Calculated mean nearest-neighbour distance and density of crystals that contain nickel

The table below collects the calculated mean nearest-neighbour distance and density of 11 crystals that contain nickel, obtained with r2SCAN in VASP. The mean atomic mass is given by the chemical formula alone and was not calculated.

| crystal | mean atomic mass (u) | mean nearest-neighbour distance (Å) | density (g/cm³) |
|---|---|---|---|
| NiW4 (Fmmm) | 158.81 | 2.602 | 17.679 |
| NiW2 (fluorite) | 142.12 | 2.477 | 15.135 |
| Zr3Ni3Sb4 (I-43d) | 93.68 | 2.609 | 8.275 |
| ErNi4Ag (F-43m) | 84.98 | 2.570 | 10.318 |
| NiRu (R-3m) | 79.88 | 2.524 | 10.831 |
| ScNi4Pt (Cmmm) | 79.13 | 2.443 | 9.796 |
| ZnNi (CsCl type) | 62.04 | 2.471 | 8.866 |
| BaNiO2 (Cmcm) | 57.01 | 2.085 | 6.035 |
| Ni2SiGe (P2_1/c) | 54.53 | 2.293 | 7.189 |
| Co2NiRuSi8 (Cm) | 41.86 | 2.309 | 5.278 |
| Al3CoNi (Imm2) | 39.71 | 2.398 | 5.122 |

- At the top of the range in mean nearest-neighbour distance stands Zr3Ni3Sb4 with 2.609 Å, while BaNiO2, with 2.085 Å, sits at the bottom.
- In general, a higher mean atomic mass goes together with a larger mean nearest-neighbour distance, though not in every case.
- Against this tendency, BaNiO2 has a higher mean atomic mass than Al3CoNi (57.01 u against 39.71 u) but a smaller mean nearest-neighbour distance (2.085 Å against 2.398 Å).